Copper vacancies: calculated maximum shift of a host atom, defect formation energy and outward shift of the neighbours

This memo covers 9 copper vacancies. For each one the table gives the maximum shift of a host atom, defect formation energy and outward shift of the neighbours, calculated with r2SCAN in VASP.

```json
[
  {"crystal": "SrCuP", "crystal structure": "P6_3/mmc", "defect": "Cu vacancy, cell of 23 atoms", "max. shift of a host atom (Å)": 0.09, "defect formation energy (eV)": 0.635, "mean outward shift of neighbours (Å)": 0.07},
  {"crystal": "LiCu3", "crystal structure": "I4/mmm", "defect": "Cu vacancy (site 2 of 2), cell of 31 atoms", "max. shift of a host atom (Å)": 0.14, "defect formation energy (eV)": 0.951, "mean outward shift of neighbours (Å)": -0.01},
  {"crystal": "CuBiSeO", "crystal structure": "P4/nmm", "defect": "Cu vacancy, cell of 31 atoms", "max. shift of a host atom (Å)": 0.06, "defect formation energy (eV)": 0.181, "mean outward shift of neighbours (Å)": -0.02},
  {"crystal": "Al6CuPt", "crystal structure": "P4/mmm", "defect": "Cu vacancy, cell of 31 atoms", "max. shift of a host atom (Å)": 0.11, "defect formation energy (eV)": 0.431, "mean outward shift of neighbours (Å)": -0.03},
  {"crystal": "Cu3Ag", "crystal structure": "Cu3Au type", "defect": "Cu vacancy, cell of 31 atoms", "max. shift of a host atom (Å)": 0.12, "defect formation energy (eV)": 0.929, "mean outward shift of neighbours (Å)": -0.01},
  {"crystal": "SrCuSb", "crystal structure": "P6_3/mmc", "defect": "Cu vacancy, cell of 23 atoms", "max. shift of a host atom (Å)": 0.04, "defect formation energy (eV)": 0.251, "mean outward shift of neighbours (Å)": 0.00},
  {"crystal": "CuI", "crystal structure": "zinc blende", "defect": "Cu vacancy, cell of 31 atoms", "max. shift of a host atom (Å)": 0.05, "defect formation energy (eV)": -1.077, "mean outward shift of neighbours (Å)": -0.04},
  {"crystal": "Al4CuIr", "crystal structure": "I422", "defect": "Cu vacancy, cell of 23 atoms", "max. shift of a host atom (Å)": 0.05, "defect formation energy (eV)": 1.073, "mean outward shift of neighbours (Å)": -0.03},
  {"crystal": "Al6Cu2Ru", "crystal structure": "P-3m1", "defect": "Cu vacancy, cell of 35 atoms", "max. shift of a host atom (Å)": 0.69, "defect formation energy (eV)": 0.997, "mean outward shift of neighbours (Å)": -0.05}
]
```

The outward shift of the neighbours ranges from -0.05 Å for the Cu vacancy in Al6Cu2Ru to 0.07 Å for the Cu vacancy in SrCuP. Knowing the outward shift of the neighbours of a crystal in this set tells me little about its maximum shift of a host atom. Crystals that contain aluminium (3 of them) average -0.04 Å in outward shift of the neighbours, while the remaining ones average 0.00 Å.

The defect energies apply to neutral defects and to atoms exchanged with the pure elements.